**Point defects in crystals that contain bromine: maximum gap near the Fermi level and defect formation energy**

We calculated the maximum gap near the Fermi level and defect formation energy of 10 point defects in crystals that contain bromine. The method was PBEsol, and the program was GPAW.

<table>
<tr><th>crystal</th><th>crystal structure</th><th>defect</th><th>max. gap near the Fermi level (eV)</th><th>defect formation energy (eV)</th></tr>
<tr><td>Cs2Mg2I3Br3</td><td>P-6m2</td><td>Cs vacancy (site 1 of 2), cell of 29 atoms</td><td>3.686</td><td>4.3</td></tr>
<tr><td>Na2BrCl</td><td>P4/mmm</td><td>Cl-on-Br antisite, cell of 32 atoms</td><td>4.451</td><td>−0.4</td></tr>
<tr><td>BaBr2</td><td>Pnma</td><td>Ba vacancy, cell of 23 atoms</td><td>2.309</td><td>0.5</td></tr>
<tr><td>CsBr</td><td>rock salt</td><td>Cs vacancy, cell of 31 atoms</td><td>4.384</td><td>1.1</td></tr>
<tr><td>NaAg2IBr2</td><td>P3m1</td><td>Ag interstitial, cell of 25 atoms</td><td>0.906</td><td>1.8</td></tr>
<tr><td>Li6BrCl5</td><td>P2/m</td><td>Li vacancy (site 4 of 4), cell of 23 atoms</td><td>5.945</td><td>4.6</td></tr>
<tr><td>Rb2IBr</td><td>P4/mmm</td><td>Br-on-I antisite, cell of 32 atoms</td><td>3.897</td><td>−0.5</td></tr>
<tr><td>Li2IBr</td><td>P3m1</td><td>Li vacancy (next to 3 Br and 1 I), cell of 35 atoms</td><td>4.236</td><td>3.8</td></tr>
<tr><td>CdBiBrO2</td><td>P2_1/m</td><td>Cd interstitial, cell of 31 atoms</td><td>1.095</td><td>1.9</td></tr>
<tr><td>Cs3I2Br</td><td>Cmmm</td><td>Cs vacancy (next to 4 Br, 6 Cs and 4 I), cell of 23 atoms</td><td>3.957</td><td>3.9</td></tr>
</table>

Maximum gap near the Fermi level and defect formation energy show no clear relation in this table. Of all crystals listed, the Li vacancy in Li6BrCl5 has the highest defect formation energy (4.6 eV). The Br-on-I antisite in Rb2IBr has the lowest defect formation energy (−0.5 eV). Defect energies are given for neutral defects. The reference for exchanged atoms is the pure elements.